Crystals of three elements: minimum direct gaps

The table lists the minimum direct gaps of 10 crystals of three elements, which we calculate with rSCAN in VASP. The structures come from a prior relaxation with PBEsol. Unlike the other columns, the mean atomic mass depends only on the formula.

```
crystal,minimum direct gap (eV),mean atomic mass (u)
GaAlSb2 (R3m),0.648,85.06
SnSeS (R3m),0.887,76.58
Mg3Zn2Se5 (Immm),0.968,59.85
BaLiP (P-6m2),0.971,58.41
Ga2AsP (Cm),1.375,61.34
TiGe3O8 (P-43m),1.479,32.81
Nb2GeO6 (P-3m1),1.785,39.38
AlGa7P8 (P-4m2),1.830,47.68
Sc2InN3 (Immm),2.056,41.13
MgZnO2 (P3m1),2.294,30.42
```

The minimum direct gap reaches its maximum for MgZnO2 (2.294 eV) and its minimum for GaAlSb2 (0.648 eV). A larger minimum direct gap tends to go with a lower mean atomic mass in this set. One exception involves AlGa7P8 and TiGe3O8. The minimum direct gap of AlGa7P8 is larger (1.830 eV against 1.479 eV), but its mean atomic mass is higher (47.68 u against 32.81 u). For the 3 crystals that contain oxygen, the mean minimum direct gap is 1.853 eV, while the remaining crystals average 1.248 eV.